Calculations with RPBE in SIESTA gave the density of states near the Fermi level and mean nearest-neighbour distance shown here. The table contains 14 crystals that contain titanium.

<table>
<tr><th>crystal</th><th>structure</th><th>DOS within 0.2 eV of the Fermi level (states/eV per atom)</th><th>mean nearest-neighbour distance (Å)</th></tr>
<tr><td>TiTaO4</td><td>Cmmm</td><td>0.5</td><td>2.0232</td></tr>
<tr><td>TiC</td><td>P6_3mc</td><td>0.1</td><td>2.0614</td></tr>
<tr><td>TiC</td><td>P6_3/mmc</td><td>0.1</td><td>2.1010</td></tr>
<tr><td>TiWC</td><td>P3m1</td><td>0.3</td><td>2.1337</td></tr>
<tr><td>TiMoN2</td><td>P-3m1</td><td>0.3</td><td>2.1589</td></tr>
<tr><td>ZrTi3N4</td><td>Pm-3m</td><td>0.4</td><td>2.1930</td></tr>
<tr><td>HfTiCN</td><td>P4/mmm</td><td>0.3</td><td>2.2199</td></tr>
<tr><td>Ti3NiSi4</td><td>Pm</td><td>0.6</td><td>2.4539</td></tr>
<tr><td>Sr2Ti2Sb2OF2</td><td>I4/mmm</td><td>0.4</td><td>2.4767</td></tr>
<tr><td>ZrTi3Si4</td><td>Pm</td><td>0.3</td><td>2.5330</td></tr>
<tr><td>TiAlNi2</td><td>Heusler</td><td>0.9</td><td>2.5668</td></tr>
<tr><td>TiTaSi2</td><td>Cmmm</td><td>0.5</td><td>2.5941</td></tr>
<tr><td>TiVCu2</td><td>Pmm2</td><td>0.8</td><td>2.6218</td></tr>
<tr><td>TiTaAl2</td><td>I4/mmm</td><td>0.6</td><td>2.8443</td></tr>
</table>

The largest mean nearest-neighbour distance in the table belongs to TiTaAl2, at 2.8443 Å. The smallest belongs to TiTaO4, at 2.0232 Å. In most cases, the crystal with the higher density of states near the Fermi level also has the larger mean nearest-neighbour distance. Some pairs break this pattern. TiTaO4 and HfTiCN form an exception. The density of states near the Fermi level of TiTaO4 is 0.5 states/eV per atom, against 0.3 states/eV per atom for HfTiCN. The mean nearest-neighbour distance of TiTaO4 is 2.0232 Å, which is smaller than the 2.2199 Å of HfTiCN.